Listed below are the elastic constant C12, elastic constant C44, volume per atom and shear modulus of 10 crystals of space group P-6m2 that contain silver, as calculated with EAM in LAMMPS 22 Jul 2025.

\begin{tabular}{lrrrr}
\hline
crystal & C12 (GPa) & C44 (GPa) & volume per atom (Å³) & shear modulus (GPa) \\
\hline
Co2AgPd & 145.9 & 41.87 & 13.74 & 51 \\
AgAu2Pt & 139.8 & 24.80 & 16.50 & 33 \\
Co6NiAg & 137.8 & 54.46 & 11.98 & 55 \\
Co3Ag & 133.2 & 47.79 & 12.78 & 51 \\
Co2CuAg & 124.1 & 41.31 & 13.02 & 44 \\
TiCo2Ag & 118.5 & 43.25 & 14.38 & 47 \\
CoCuAg2 & 117.3 & 32.25 & 14.58 & 39 \\
CoAg3 & 102.4 & 34.01 & 15.67 & 41 \\
NiAg3 & 97.1 & 27.99 & 15.90 & 35 \\
NiAg9 & 95.4 & 24.58 & 16.69 & 32 \\
\hline
\end{tabular}

- Of all entries, NiAg9 has the largest volume per atom (16.69 Å³) and Co6NiAg the smallest (11.98 Å³).
- As a tendency, shear modulus drops as volume per atom grows. Entries with a larger volume per atom generally show a lower shear modulus.
- One exception is Co2AgPd: its volume per atom is larger than that of Co2CuAg (13.74 Å³ against 13.02 Å³), yet its shear modulus is higher, at 51 GPa against 44 GPa.